**Computed densities of crystals of two elements**

Calculations with optPBE-vdW in VASP 6.6.1 yield the densities for 10 crystals of two elements. These values make up the table. No calculation enters the mean atomic mass. It is derived from the formula of each crystal.

```
crystal  structure  mean atomic mass (u)  density (g/cm³)
PbTe     rock salt                167.40              7.7
NbIr        P4/mmm                142.56             14.6
BaS      rock salt                 84.70              4.2
TaS2     CdI2 type                 81.69              6.7
MgTe      wurtzite                 75.95              3.7
CdS       wurtzite                 72.23              4.5
Mg3Sb2       P-3m1                 63.29              3.9
GaP       wurtzite                 50.35              4.0
TiO2      P4_2/mnm                 26.62              4.1
ScF3     ReO3 type                 25.49              2.5
```

Crystals with a higher density tend to have a higher mean atomic mass as well. One exception is TiO2. Its density of 4.1 g/cm³ exceeds the 3.7 g/cm³ of MgTe, but its mean atomic mass (26.62 u) is lower than that of MgTe (75.95 u). Density is mean atomic mass over volume per atom. The atoms of MgTe are heavier than those of TiO2. The volume per atom of MgTe, at 34.51 Å³, exceeds that of TiO2, at 10.71 Å³, by a greater factor. Hence MgTe is the less dense of the two.